**Table of formation energy, Young's modulus and volume per atom for crystals of 5 elements**

Below are 10 crystals of 5 elements with their formation energy, Young's modulus and volume per atom. The values come from calculations with PET-OMAD-S, run in UPET 0.3.1.

```
crystal,structure,formation energy (eV/atom),Young's modulus (GPa),volume per atom (Å³)
Zr4HfTi2NbSi8,Pm,-0.916,227,16.25
AlGa2AsPN,C222_1,-0.463,146,17.07
Al4GaIn5As6P4,Pm,-0.304,79,24.35
Ga3In3SbAs2P3,Cm,-0.182,73,24.92
Zn7CdTeSe3S4,Pm,-0.660,70,22.10
CuAgHgSnS4,I-4,-0.291,44,22.28
ZnHgSnSe2S2,C2,-0.403,44,25.23
Cd2Pb2TeSe2S,Pm,-0.445,39,25.98
MgZnHg2Te2Se2,Pmm2,-0.445,38,29.37
Cs2InAgBr3Cl3,Cmcm,-1.337,30,30.46
```

The volume per atom is largest for Cs2InAgBr3Cl3 (30.46 Å³) and smallest for Zr4HfTi2NbSi8 (16.25 Å³). The volume per atom and the Young's modulus tend to move in opposite directions. A larger volume per atom mostly goes with a lower Young's modulus. One exception is Al4GaIn5As6P4. It has a larger volume per atom than Zn7CdTeSe3S4 (24.35 Å³ against 22.10 Å³), but a higher Young's modulus (79 GPa against 70 GPa). The 3 crystals that contain indium have a mean volume per atom of 26.58 Å³. The others have a mean of 22.61 Å³.